Maximum atomic spin moment and density of states near the Fermi level of films that contain platinum

This table lists the maximum atomic spin moment and density of states near the Fermi level of 10 films that contain platinum. All values were calculated with WC in FLEUR. The structures used here are not relaxed with the same method. They were relaxed earlier with PBE.

| crystal | crystal structure | film | max. spin moment of an atom (μB) | DOS within 0.2 eV of the Fermi level (states/eV per atom) |
|---|---|---|---|---|
| MnPt3(111) | Cu3Au type | 6.8 Å | 4.1 | 1.106 |
| Fe2NiPt3(001) | P2/m | 19.8 Å | 3.1 | 1.038 |
| Co2PdPt(110) | Pmmm | 8.7 Å | 2.0 | 1.280 |
| CoPt(101) | P4/mmm | 10.9 Å | 2.0 | 1.207 |
| CoNiPt(001) | – | 13 Å, Pt at the surface | 1.9 | 1.274 |
| Co2Ni2PdPt(001) | – | 13 Å, Pd at the surface | 1.9 | 1.294 |
| Co2Ni2AuPt(001) | – | 13 Å, Au at the surface | 1.9 | 1.309 |
| Ni2Pd3Pt5(101) | – | 11 Å, Ni at the surface | 0.9 | 1.961 |
| NiPdPt2(110) | Pmmm | 8.9 Å | 0.9 | 1.732 |
| Ni3Pt(111) | Cu3Au type | 8.4 Å | 0.8 | 1.734 |

The largest maximum atomic spin moment here is that of MnPt3(111), 4.1 μB, and the smallest is that of Ni3Pt(111), 0.8 μB. As a rule, the density of states near the Fermi level is lower where the maximum atomic spin moment is larger. This is a tendency, not a strict law. MnPt3(111) and Fe2NiPt3(001) go against this tendency. MnPt3(111) has the larger maximum atomic spin moment of the two (4.1 μB against 3.1 μB), yet its density of states near the Fermi level (1.106 states/eV per atom) is higher than that of Fe2NiPt3(001) (1.038 states/eV per atom). The 7 crystals that contain nickel have a mean maximum atomic spin moment of 1.6 μB. The others have a mean of 2.7 μB.